Each row of the table is one of 8 point defects in crystals that contain zinc, and the columns give the defect formation energy and gap between filled and empty levels. These values were obtained by calculation with PBE in Quantum ESPRESSO.

```
crystal    crystal structure                                                               defect  defect formation energy (eV)  gap between filled and empty levels (eV)
Mg2ZnCdO4               P4mm                                  Mg-on-Cd antisite, cell of 32 atoms                         -3.81                                      0.43
ZnBe3O4                 Amm2                                  Be-on-Zn antisite, cell of 32 atoms                         -2.92                                      4.01
ZnGeCl6                    –                           Ge-on-Zn antisite, sheet, cell of 32 atoms                          1.12                                      1.61
InGaZnO4                 R3m                                  In-on-Ga antisite, cell of 28 atoms                          1.16                                      1.05
MgZnO2                  P3m1                                     H interstitial, cell of 37 atoms                          1.57                                      0.00
MgZn4O5                 R-3m                           Zn vacancy (site 1 of 2), cell of 39 atoms                          4.30                                      0.00
ZnSiN2                   R3m                                    Cu interstitial, cell of 29 atoms                          4.98                                      0.00
Mg3ZnO4                P-42m  Zn vacancy, −1% biaxial strain in the (001) plane, cell of 31 atoms                          6.04                                      0.00
```

There is a tendency here, though not a strict law. A higher defect formation energy generally goes with a smaller gap between filled and empty levels. The Ge-on-Zn antisite in ZnGeCl6 and the Mg-on-Cd antisite in Mg2ZnCdO4 run against this tendency. The Ge-on-Zn antisite in ZnGeCl6 has the higher defect formation energy of the two (1.12 eV and -3.81 eV), while its gap between filled and empty levels is larger (1.61 eV and 0.43 eV). If we take only the crystals that contain magnesium, there are 4 of them, and their mean gap between filled and empty levels is 0.11 eV. The remaining ones come to 1.67 eV. The defects here are neutral, and their energies are for atoms exchanged with the pure elements.